# The band gaps of crystals of space group Cm

For 9 crystals of space group Cm we have calculated the band gaps with LDA, using CP2K, and the results are collected in the following table. The crystal structures had been relaxed beforehand with another method, PBEsol. The mean atomic mass needs no calculation of this kind, since the formula determines it.

```
crystal       mean atomic mass (u)  band gap (eV)
SiSn                            73            0.0
CoNi7SiGe7                      63            0.0
GaInN2                          53            0.6
Sc2GaIn3N6                      49            1.0
FeCo2NiB2                       42            0.0
Sc4AlGaIn2N8                    39            0.9
Sc2AlInN4                       36            1.2
Zn2Al3GaO8                      29            2.3
B4PN3                           15            1.2
```

On the whole, the mean atomic mass is lower where the band gap is larger. This is a tendency, not a strict law. Exceptions exist, and GaInN2 and FeCo2NiB2 provide one. Although GaInN2 has the larger band gap of the two, 0.6 eV against 0.0 eV, its mean atomic mass of 53 u is higher than that of FeCo2NiB2, 42 u. Taking the 3 crystals that contain aluminium on their own, we find a mean band gap of 1.5 eV. For the remaining crystals the mean is 0.5 eV.